For 9 crystals of space group P4_2/nmc, the density, band gap and lattice parameter a were calculated with r2SCAN+D3(BJ), using the unnamed code. The values are collected below. Mean atomic masses are given for comparison. They follow from the formula and are not an output of the calculations.

| crystal | density (g/cm³) | mean atomic mass (u) | band gap (eV) | a (Å) |
|---|---|---|---|---|
| ZrSe2 | 5.81 | 83.06 | 0.75 | 4.6155 |
| HgI2 | 6.15 | 151.46 | 1.51 | 4.4190 |
| ZnI2 | 4.89 | 106.39 | 2.91 | 4.1523 |
| CuI2 | 5.49 | 105.78 | 0.00 | 3.9599 |
| SnS2 | 3.91 | 60.94 | 1.40 | 3.7583 |
| ZrO2 | 6.09 | 41.07 | 4.61 | 3.5926 |
| HfO2 | 10.59 | 70.16 | 5.26 | 3.5692 |
| GeS2 | 3.41 | 45.58 | 1.55 | 3.4744 |
| SiS2 | 2.46 | 30.74 | 1.92 | 3.3578 |

Of the crystals in the table, ZrSe2 has the largest lattice parameter a, 4.6155 Å, and SiS2 the smallest, 3.3578 Å. The lattice parameter a and the mean atomic mass tend to go together. A larger lattice parameter a usually comes with a higher mean atomic mass.

Compare ZrSe2 and ZnI2: the lattice parameter a is 4.6155 Å for ZrSe2 and 4.1523 Å for ZnI2, while the mean atomic mass is 83.06 u and 106.39 u. So here the larger lattice parameter a goes with the lower mean atomic mass. Split by whether they contain sulfur, the crystals give mean lattice parameters a of 3.5302 Å (the 3 that do) and 4.0514 Å (the rest). Down the group, the lattice parameter a grows step by step: SiS2 3.3578 Å, GeS2 3.4744 Å, SnS2 3.7583 Å.